**Crystals that contain palladium: computed net spin moments per atom**

Calculations with r2SCAN, carried out in VASP, give the net spin moments per atom of the 13 crystals that contain palladium listed below. Derived from the formula alone, the mean atomic mass is not a calculated result.

| crystal | structure | net moment per atom (μB) | mean atomic mass (u) |
|---|---|---|---|
| Na4CuPdF8 | P-1 | 0.1 | 29.57 |
| Li3PdRu3O8 | R-3m | 0.2 | 37.23 |
| Co5Pd | P-3m1 | 1.6 | 66.85 |
| MnFeNi3Pd3 | P4mm | 1.3 | 75.77 |
| LaNi4Pd | Cmmm | 0.3 | 80.02 |
| FePd | R-3m | 1.7 | 81.13 |
| Fe3NiPdPt | P4mm | 1.8 | 87.95 |
| VPd3 | I4/mmm | 0.0 | 92.55 |
| MnPd3 | Cu3Au type | 1.2 | 93.55 |
| LaNi2Pd3 | Cmmm | 0.2 | 95.93 |
| V3Pd3Pt2Ge2 | P3m1 | 0.7 | 100.75 |
| LaNiPd4 | Cmmm | 0.2 | 103.88 |
| Co3Pd2Pt2 | I4/mmm | 1.0 | 111.40 |

The net spin moment per atom spans from 0.0 μB for VPd3 up to 1.8 μB for Fe3NiPdPt. Here, net spin moment per atom and mean atomic mass vary without any clear connection between them. Averaged over the 3 crystals that contain iron, the net spin moment per atom is 1.6 μB. For the remaining crystals the mean is 0.6 μB.